Calculations with PBEsol in GPAW 26.7.0 give the band gaps of 16 crystals of space group R3c. The table collects the results. Each structure had first been relaxed with a different method, PBE. One column differs in kind. The mean atomic mass follows from the formula and is not a calculated result.

| crystal | mean atomic mass (u) | band gap (eV) |
|---|---|---|
| LuAlO3 | 50 | 4.982 |
| MgZrO3 | 33 | 4.661 |
| ScAlO3 | 24 | 4.633 |
| LiTaO3 | 47 | 3.635 |
| AlInO3 | 38 | 2.213 |
| LiTaS3 | 57 | 0.864 |
| LiNbS3 | 39 | 0.794 |
| CrFeO3 | 31 | 0.510 |
| LiVS3 | 31 | 0.362 |
| ZnSiS3 | 38 | 0.330 |
| AlFeO3 | 26 | 0.307 |
| TiFeO3 | 30 | 0.000 |
| MnSnO3 | 44 | 0.000 |
| RuBiO3 | 72 | 0.000 |
| ZnSiSe3 | 66 | 0.000 |
| ZnSiTe3 | 95 | 0.000 |

Of the crystals listed, 4 contain aluminium. Their mean band gap is 3.034 eV. The mean for the remainder is 0.930 eV. The table gives no sign of a clear link between the mean atomic mass and the band gap.